Listed below are electron affinity, mean nearest-neighbour distance and ionisation energy of 7 sheets that contain bromine. Every value was calculated with rVV10 using the unnamed code.

| crystal | form | electron affinity (eV) | mean nearest-neighbour distance (Å) | ionisation energy (eV) |
|---|---|---|---|---|
| BiBrO | 3 layers | 5.203 | 2.65 | 7.3 |
| PbBr2 | 2 layers | 4.522 | 3.08 | 7.0 |
| InBiI2Br4 | 2 layers | 4.755 | 2.83 | 6.7 |
| NiBr2 | single layer | 5.336 | 2.57 | 6.2 |
| CrSBr | single layer | 5.421 | 2.45 | 6.0 |
| MnNiBr2Cl2 | single layer | 5.691 | 2.52 | 5.9 |
| NbBr2O | single layer | 4.995 | 2.26 | 5.8 |

A tendency is clear: where the ionisation energy is higher, the mean nearest-neighbour distance is mostly larger too. BiBrO runs against this: its ionisation energy is higher than that of PbBr2 (7.3 eV against 7.0 eV), yet its mean nearest-neighbour distance, 2.65 Å, is smaller than the 3.08 Å of PbBr2. Looking at the mean nearest-neighbour distance alone, the range runs from 2.26 Å for NbBr2O to 3.08 Å for PbBr2.